We report here the defect formation energy and density of states near the Fermi level of 10 point defects in crystals that contain arsenic, each calculated with PBE+D3(BJ) in VASP.

```
crystal     crystal structure                                            defect  defect formation energy (eV)  DOS within 0.4 eV of the Fermi level (states/eV per atom)
As4P                       Cm  P-on-As antisite (site 8 of 8), cell of 30 atoms                           0.1                                                      0.141
As2TeC2                 P-3m1                       C vacancy, cell of 34 atoms                          −1.4                                                      0.232
As                       Cmce                 As interstitial, cell of 25 atoms                           2.2                                                      0.263
PtAs2                   P-3m1                      Pt vacancy, cell of 26 atoms                           1.1                                                      0.381
Sb4As3Br3                C2/m        As vacancy (6-fold site), cell of 39 atoms                           0.2                                                      0.178
MoAs2                  I4/mmm                      As vacancy, cell of 26 atoms                          −1.4                                                      0.580
Sb2AsS2                  C2/m                S-on-As antisite, cell of 30 atoms                          −0.1                                                      0.122
NbAs2                  I4/mmm                      Nb vacancy, cell of 26 atoms                           2.6                                                      0.445
ZrTiAs2Br2               P2/m                 As interstitial, cell of 25 atoms                           0.5                                                      0.486
PdAs2                  I4/mmm                      As vacancy, cell of 26 atoms                           0.0                                                      0.374
```

For these crystals, knowing the density of states near the Fermi level gives little indication of the defect formation energy.